**Formation energy and Poisson's ratio of crystals of space group Cm that contain oxygen**

Calculations with SevenNet-0 in SevenNet give the formation energy and Poisson's ratio shown here. The set holds 9 crystals of space group Cm that contain oxygen.

```
crystal       formation energy (eV/atom)  Poisson's ratio
LaScTa2O8                         −3.198            0.269
LuAlGaInO6                        −2.448            0.275
Al2Ga2SiO8                        −2.489            0.284
TiSiN2O                           −1.751            0.293
LaLu5Al2O12                       −3.505            0.313
Mg2Al3InO8                        −2.640            0.326
NbSb3O10                          −1.559            0.377
Zn2Ga2CdGeO8                      −1.526            0.387
MgZnCd4O6                         −1.378            0.387
```

Formation energy and Poisson's ratio tend to move together. Where the formation energy is higher, the Poisson's ratio is mostly higher. LuAlGaInO6 goes against this. Its formation energy is higher than that of LaLu5Al2O12, −2.448 eV/atom against −3.505 eV/atom. Yet its Poisson's ratio is lower: 0.275 against 0.313.

A mean formation energy of −2.771 eV/atom holds for the 4 crystals that contain aluminium. The remaining crystals average −1.882 eV/atom. At the top of the range is MgZnCd4O6, with the highest formation energy: −1.378 eV/atom. At the bottom is LaLu5Al2O12, with −3.505 eV/atom.